The table lists the calculated minimum optical phonon frequency and formation energy of 11 crystals of three elements, obtained at the PBEsol level with VASP 6.6.1.

| crystal | structure | min. optical phonon at Γ (cm⁻¹) | formation energy (eV/atom) |
|---|---|---|---|
| Si3GeC2 | I-4m2 | 120.0 | 0.15 |
| AlSbP2 | R3m | 50.4 | −0.03 |
| Ti2CoCu | P4/mmm | 102.1 | −0.22 |
| Ta3W2C5 | R-3m | 58.4 | −0.32 |
| CeIr3B | Pm-3m | 46.0 | −0.52 |
| Al5B3N8 | Pm | 151.4 | −1.17 |
| GePbO4 | Cmmm | 48.6 | −1.26 |
| Al2CO | R-3m | 146.5 | −1.32 |
| YScN2 | P-3m1 | 92.5 | −1.94 |
| Rb2ClF | P4/mmm | −62.0 | −2.23 |
| Mg3Zn2O5 | Immm | 127.0 | −2.25 |

The formation energy ranged from −2.25 eV/atom for Mg3Zn2O5 to 0.15 eV/atom for Si3GeC2. In this table, the minimum optical phonon frequency and the formation energy showed no clear relation to each other. In the table of phonon frequencies, a negative value stood for an imaginary frequency, which meant that the structure was not stable in this form.